**Fermi velocity and density of states near the Fermi level of crystals that contain copper: calculated values**

For 7 crystals that contain copper, the Fermi velocity and density of states near the Fermi level were calculated with FLEUR at the PBEsol level. The results are given in the table. The crystal structures had been relaxed beforehand with r2SCAN. Unlike the other quantities, the mean atomic mass follows from the composition alone and was not obtained from the calculations.

| crystal | mean Fermi velocity (×10⁵ m/s) | mean atomic mass (u) | DOS within 0.2 eV of the Fermi level (states/eV per atom) |
|---|---|---|---|
| TiCu3 (Cu3Au type) | 2.26 | 59.63 | 1.475 |
| Ti2CuMo (Heusler) | 3.60 | 63.81 | 0.801 |
| CuSe (zinc blende) | 5.34 | 71.26 | 0.799 |
| TlCuO2 (P-4m2) | 1.33 | 74.98 | 0.686 |
| AlCu (R-3m) | 9.44 | 45.26 | 0.308 |
| Cu3Au (Cu3Au type) | 8.42 | 96.90 | 0.300 |
| CuAu2Sn (Heusler) | 8.93 | 144.05 | 0.272 |

Among the crystals listed, the density of states near the Fermi level is highest for TiCu3, at 1.475 states/eV per atom, and lowest for CuAu2Sn, at 0.272 states/eV per atom. The density of states near the Fermi level and the Fermi velocity are found to change in opposite directions in most cases. A departure from this tendency is seen for Ti2CuMo and TlCuO2. Although the density of states near the Fermi level of Ti2CuMo (0.801 states/eV per atom) is higher than that of TlCuO2 (0.686 states/eV per atom), its Fermi velocity is higher, at 3.60 ×10⁵ m/s against 1.33 ×10⁵ m/s.